### Calculated shear modulus, elastic constant C12 and elastic constant C44, crystals of four elements

For 11 crystals of four elements, the shear modulus, elastic constant C12 and elastic constant C44 were calculated with SevenNet-0 using SevenNet. The results are tabulated below.

```
crystal     structure  shear modulus (GPa)  C12 (GPa)  C44 (GPa)
TaNb3CN3         P3m1                   26      179.5         14
KCo2SbAs         I4mm                   16       33.4         16
AlGaIn2Se6      P-6m2                    6       62.5         18
SrMnNiAs2       I-4m2                   23       34.1         25
Al5GaAs2N4       P31m                   36       81.0         37
FePbCO2        P4/mmm                   35       88.4         42
CsLaPb2O6      P4/mmm                   55       59.5         45
MgZn2CuO4       P-42m                   27      118.9         50
ZrHf3W2N6          R3                  104      156.5         84
HfVW2N2          P4mm                   93      274.8         84
LaYAl2O6       P4/mmm                  108      130.3        113
```

The table showed a tendency for the shear modulus to be higher in crystals whose elastic constant C44 was higher. One case ran the other way: AlGaIn2Se6, with the higher elastic constant C44 (18 GPa against 14 GPa for TaNb3CN3), had a shear modulus of 6 GPa, lower than the 26 GPa of TaNb3CN3. LaYAl2O6 came out with the highest shear modulus (108 GPa), while AlGaIn2Se6 had the lowest shear modulus (6 GPa).